Calculated surface energy and mean nearest-neighbour distance of films that contain silicon

For 10 films that contain silicon, surface energy and mean nearest-neighbour distance were computed at the PET-OMat-S level using UPET and are summarized in the table.

| crystal | crystal structure | film | surface energy (J/m²) | mean nearest-neighbour distance (Å) |
|---|---|---|---|---|
| LaMnSi2(001) | Cmcm | 8.0 Å | 1.28 | 2.5463 |
| CoSi(001) | P2_13 | 13.3 Å | 1.88 | 2.2957 |
| VW2Si6(010) | Immm | 7.8 Å | 2.25 | 2.5244 |
| HfTa2Si4Ge2(001) | C222 | 13.4 Å | 2.05 | 2.6157 |
| Zr2Si(101) | I4/mcm | 6.2 Å | 1.84 | 2.7181 |
| LaCeAl2Si2(010) | Imm2 | 8.5 Å | 1.05 | 2.6685 |
| ZnSiN2(11-20) | R3m | 6.1 Å | 1.08 | 1.7601 |
| NiSi2(110) | fluorite | 7.6 Å | 1.12 | 2.3291 |
| NbWSi4(100) | Cmmm | 9.1 Å | 1.92 | 2.5966 |
| TiSi2(001) | Cmcm | 12.5 Å | 1.64 | 2.4836 |

Among the listed crystals, mean nearest-neighbour distance is largest for Zr2Si(101) (2.7181 Å) and smallest for ZnSiN2(11-20) (1.7601 Å). Within this table, surface energy does not follow mean nearest-neighbour distance in any evident way. Despite similar mean nearest-neighbour distance (2.2957 Å for CoSi(001), 2.3291 Å for NiSi2(110)), the surface energy differs markedly: 1.88 J/m² against 1.12 J/m².